The density and volume per atom in the following table were computed in VASP with PBE, for 11 crystals that contain cadmium. The mean atomic mass in the table is not a result of the calculations. It follows directly from the formula.

| crystal | structure | density (g/cm³) | volume per atom (Å³) | mean atomic mass (u) |
|---|---|---|---|---|
| CdSiSb2 | P-4m2 | 5.06 | 31.5 | 96 |
| Zn3CdTe4 | Pm | 5.46 | 31.2 | 102 |
| Cd4Se3 | P3m1 | 5.43 | 30.0 | 98 |
| ZnCd3Se3S | P1 | 5.12 | 27.2 | 84 |
| GaCd | rock salt | 6.33 | 23.9 | 91 |
| CdZnS2 | Pna2_1 | 4.38 | 22.9 | 60 |
| Cd3S2 | R-3m | 6.05 | 22.0 | 80 |
| Na4CdIr | F-43m | 5.12 | 21.5 | 66 |
| Be3CdSe4 | C2 | 4.70 | 20.1 | 57 |
| Mg2CdO3 | C2/m | 5.26 | 11.0 | 35 |
| CdH6 | P4mm | 3.94 | 7.1 | 17 |

CdSiSb2 has the largest volume per atom in the table, 31.5 Å³, and CdH6 the smallest, 7.1 Å³. On the whole, the volume per atom tends to be larger where the mean atomic mass is higher. This does not hold for Zn3CdTe4 and CdSiSb2. Although Zn3CdTe4 has a higher mean atomic mass, 102 u against 96 u, its volume per atom of 31.2 Å³ is smaller than the 31.5 Å³ of CdSiSb2.